Using MACE at the MACE-MPA-0 level, we obtained the maximum zone-centre phonon frequency without LO shift, Poisson's ratio and shear modulus of 16 crystals of three elements, as listed below.

```
crystal     structure  max. phonon at Γ, no LO shift (cm⁻¹)  Poisson's ratio  shear modulus (GPa)
ZnSiO3           R-3c                                 989.4             0.35                 36.7
MgBe3O4            Cm                                 829.0             0.29                 82.8
V3Al3N8           P-6                                 791.1             0.37                 38.2
YSc5N6           Pmmm                                 631.1             0.17                151.6
Y5GaN6          P-6m2                                 604.4             0.31                 48.6
HfTaO4         P2_1/c                                 601.1             0.37                 62.7
TiNbO4        P-42_1m                                 580.6             0.33                 74.0
Ta10Si3Ge3       Fmm2                                 412.4             0.28                128.0
TaNb4P5          C2/m                                 388.3             0.31                 64.9
TiTaRu2        P4/mmm                                 269.2             0.38                 58.8
Zn2PbS3         P-3m1                                 268.1             0.35                 23.5
Fe3Co2Ni         Cmmm                                 249.5             0.32                 80.0
CoIrRu2         P-6m2                                 249.4             0.27                174.0
Nb2Co3Pt3       P-4m2                                 221.2             0.31                114.0
Sc2CoSn        P4/mmm                                 220.6             0.31                 37.0
Mg2AuAs       Heusler                                 202.9             0.44                  9.0
```

Mg2AuAs shows the highest Poisson's ratio in the set, 0.44, and YSc5N6 the lowest, 0.17. Across the table, shear modulus and Poisson's ratio broadly move in opposite directions. One departure from this trend involves HfTaO4 and Sc2CoSn: although the shear modulus of HfTaO4 is higher (62.7 GPa versus 37.0 GPa), its Poisson's ratio, 0.37, is higher than that of Sc2CoSn, 0.31.